### Volume per atom and density of crystals that contain antimony

The table below lists the volume per atom and density of 9 crystals that contain antimony, calculated with revPBE+D3(BJ) in Quantum ESPRESSO. Keep in mind that the mean atomic mass comes straight from the formula, not from the calculations.

```
crystal        structure  mean atomic mass (u)  volume per atom (Å³)  density (g/cm³)
Mg2Sb       antifluorite                  56.8                  25.4            3.712
AlBSbN             P-6m2                  43.4                  16.8            4.294
AlIn2SbP2           P3m1                  73.4                  26.0            4.693
AlIn2SbAs2          P3m1                  88.0                  28.1            5.207
GaInSb2             P3m1                 107.0                  31.4            5.668
AlIn2SbN2           P3m1                  67.7                  17.6            6.382
InSb           rock salt                 118.3                  27.5            7.144
BiSbTeSe2            R3m                 123.3                  28.1            7.292
AuSb2           fluorite                 146.8                  25.5            9.555
```

- Of all the crystals listed, AuSb2 comes out with the highest density (9.555 g/cm³), while Mg2Sb has the lowest (3.712 g/cm³).
- As a rule, the density and the mean atomic mass go up together here, though not in every case.
- AlIn2SbN2 and AlIn2SbAs2 go against this: AlIn2SbN2 has a density of 6.382 g/cm³ and AlIn2SbAs2 one of 5.207 g/cm³, but the mean atomic mass is 67.7 u for AlIn2SbN2 and 88.0 u for AlIn2SbAs2, so that of AlIn2SbN2 is lower.
- AlIn2SbAs2 is the less dense of the two even though its atoms are heavier. The reason is that they take up more room: 28.1 Å³ per atom against 17.6 Å³ for AlIn2SbN2. Since density is mean atomic mass over volume per atom, the extra volume more than offsets the extra mass.